### Results for crystals that contain tin: elastic constant C11 and formation energy

The table below holds the elastic constant C11 and formation energy of 16 crystals that contain tin, obtained from PBEsol calculations performed in the unnamed code.

```
crystal             C11 (GPa)  formation energy (eV/atom)
Sn2PbO4 (P4_2/mbc)       50.1                      -1.130
SrGeSn (P-6m2)           53.6                      -0.459
Cs2Sn2O3 (R-3m)          79.6                      -1.462
BeAg2SnS4 (I-4)          92.5                      -0.465
Sr3SnO (Pm-3m)           97.4                      -1.583
InAg2Sn (P4/mmm)         97.5                       0.030
Sn3N4 (I-43d)            98.0                       0.232
Y3Mg2Sn (P-3m1)         110.7                      -0.382
LiPd2Sn (Heusler)       130.9                      -0.667
SnSb (rock salt)        142.1                      -0.033
Nb3SnPb2O9 (P-3m1)      246.5                      -2.027
Fe2RuSn (F-43m)         247.7                       0.052
Nb2SnC (P6_3/mmc)       282.5                      -0.539
Sn2As2O7 (Fd-3m)        309.4                      -1.171
Ni5Sn (R32)             309.9                      -0.086
TiSi8SnC10 (R3m)        410.4                      -0.062
```

The elastic constant C11 varies without a discernible dependence on the formation energy.